The density, Debye temperature and Poisson's ratio of 10 crystals that contain oxygen follow, all computed in the unnamed plane-wave code with PBEsol.

| crystal | structure | density (g/cm³) | elastic Debye temperature (K) | Poisson's ratio |
|---|---|---|---|---|
| Mg3ZnO4 | Cmmm | 4.4 | 760 | 0.24 |
| ZrGe2O6 | P-31m | 5.9 | 680 | 0.28 |
| K2TaVO6 | Fm-3m | 5.8 | 650 | 0.25 |
| WTeO6 | R32 | 6.9 | 530 | 0.05 |
| SrTaNO2 | Pmc2_1 | 8.0 | 482 | 0.27 |
| TiGe3N4O2 | P1 | 4.0 | 463 | 0.24 |
| CaRu2O6 | P-31m | 5.0 | 422 | 0.32 |
| SrNb2PbO6 | Fm-3m | 7.3 | 404 | 0.36 |
| Al2Cu2S3O | Pm | 4.1 | 401 | 0.33 |
| ZrHfO4 | I-4m2 | 6.6 | 354 | 0.39 |

The Debye temperature is highest for Mg3ZnO4, at 760 K, and lowest for ZrHfO4, at 354 K. Across the table, Poisson's ratios and Debye temperatures mostly move in opposite directions. Compare ZrGe2O6 with TiGe3N4O2: the Poisson's ratio of ZrGe2O6 is higher at 0.28 (against 0.24), but its Debye temperature of 680 K is higher than the 463 K of TiGe3N4O2.